Listed below are 21 films with (100) faces together with their surface energy and mean nearest-neighbour distance. All values were calculated with PET-OMat-S using UPET.

```
crystal        crystal structure    film  surface energy (J/m²)  mean nearest-neighbour distance (Å)
NaZnSb(100)               P4/nmm  11.0 Å                    0.3                                 2.88
TaGa3(100)                I4/mmm   5.7 Å                    1.5                                 2.72
Ta5Nb(100)                  P2/m   5.7 Å                    2.6                                 2.71
TiAl4Mo(100)                P2/m  12.2 Å                    1.5                                 2.67
Zr3Si2(100)               P4/mbm  10.7 Å                    2.1                                 2.63
WAs2(100)                   C2/m   4.0 Å                    1.1                                 2.55
YIr2Si2(100)              I4/mmm   6.0 Å                    2.0                                 2.51
NiMo(100)                 P4/nmm  11.0 Å                    2.4                                 2.49
TiSi(100)                   Pnma   6.5 Å                    2.3                                 2.46
LaCo2Ge2(100)             I4/mmm   6.0 Å                    1.4                                 2.46
Co2NiIr(100)              P2_1/m  15.4 Å                    2.5                                 2.45
CaPd2P2(100)              I4/mmm   6.2 Å                    0.8                                 2.45
TiNiGe(100)                 Pnma  12.4 Å                    2.0                                 2.40
PdIrSi2(100)              Pmn2_1   3.5 Å                    1.3                                 2.38
AlGa2P3(100)                Imm2   3.9 Å                    0.6                                 2.31
CoSbS(100)                Pmn2_1   9.1 Å                    0.9                                 2.27
NaSbO3(100)                 Pnma   8.2 Å                    1.1                                 2.02
Mn2AlB2(100)                Cmmm  10.1 Å                    3.0                                 2.00
Co2C(100)                   Pnnm   8.6 Å                    2.2                                 1.88
YB4(100)                  P4/mbm   7.0 Å                    2.2                                 1.87
TiVO4(100)               P-42_1m   4.6 Å                    0.7                                 1.81
```

The surface energy cannot be told from the mean nearest-neighbour distance here, since no clear relation between the two is found. A nearly equal mean nearest-neighbour distance (2.02 Å and 2.00 Å) does not imply a similar surface energy, as is seen for NaSbO3(100) and Mn2AlB2(100), with 1.1 J/m² and 3.0 J/m². A mean surface energy of 0.8 J/m² is found for the 3 crystals that contain antimony, compared with 1.8 J/m² for the rest.